**Films with (11-20) faces that contain chlorine: minimum direct gap, ionisation energy and surface energy**

Listed below are 12 films with (11-20) faces that contain chlorine together with their minimum direct gap, ionisation energy and surface energy. The values come from PBE calculations performed in Quantum ESPRESSO 7.5.

| crystal | crystal structure | film | minimum direct gap (eV) | ionisation energy (eV) | surface energy (J/m²) |
|---|---|---|---|---|---|
| LaCuNCl(11-20) | R3m | 8.0 Å | 1.86 | 3.5 | 0.51 |
| LiYNCl(11-20) | R3m | 3.5 Å | 1.92 | 3.7 | 0.72 |
| CaCdAsCl(11-20) | P-6m2 | 9.3 Å | 1.52 | 4.5 | 0.17 |
| Cu3Ag2BrCl4(11-20) | R3m | 3.9 Å | 1.06 | 4.9 | 0.02 |
| Mg2PCl(11-20) | P3m1 | 5.9 Å | 1.12 | 4.9 | 0.63 |
| GaAgSbCl(11-20) | R3m | 6.5 Å | 1.22 | 5.3 | 0.23 |
| ScH2Cl(11-20) | P6/mmm | 7.1 Å | 1.16 | 5.4 | 0.41 |
| K2NaCl3(11-20) | P-3m1 | 6.5 Å | 4.09 | 5.8 | 0.26 |
| K3BrCl2(11-20) | P-6m2 | 8.9 Å | 4.18 | 5.9 | 0.21 |
| K4NaCl5(11-20) | R-3m | 4.4 Å | 4.53 | 6.1 | 0.21 |
| Ca2ClF3(11-20) | R3m | 5.9 Å | 5.00 | 6.6 | 0.50 |
| CsMgCl3(11-20) | P6_3/mmc | 11.2 Å | 4.57 | 6.8 | 0.15 |

The minimum direct gap is largest for Ca2ClF3(11-20) and smallest for Cu3Ag2BrCl4(11-20), with values of 5.00 eV and 1.06 eV respectively. Crystals with a larger minimum direct gap tend to have a higher ionisation energy as well, although the trend is not without exceptions.

A case that does not fit is the comparison of LiYNCl(11-20) (minimum direct gap 1.92 eV, ionisation energy 3.7 eV) with ScH2Cl(11-20) (minimum direct gap 1.16 eV, ionisation energy 5.4 eV), where the larger minimum direct gap is accompanied by a lower ionisation energy. Another exception concerns LaCuNCl(11-20) and Cu3Ag2BrCl4(11-20). Although the minimum direct gap of LaCuNCl(11-20) (1.86 eV) is larger than that of Cu3Ag2BrCl4(11-20) (1.06 eV), the ionisation energy of LaCuNCl(11-20) (3.5 eV) is lower than that of Cu3Ag2BrCl4(11-20) (4.9 eV).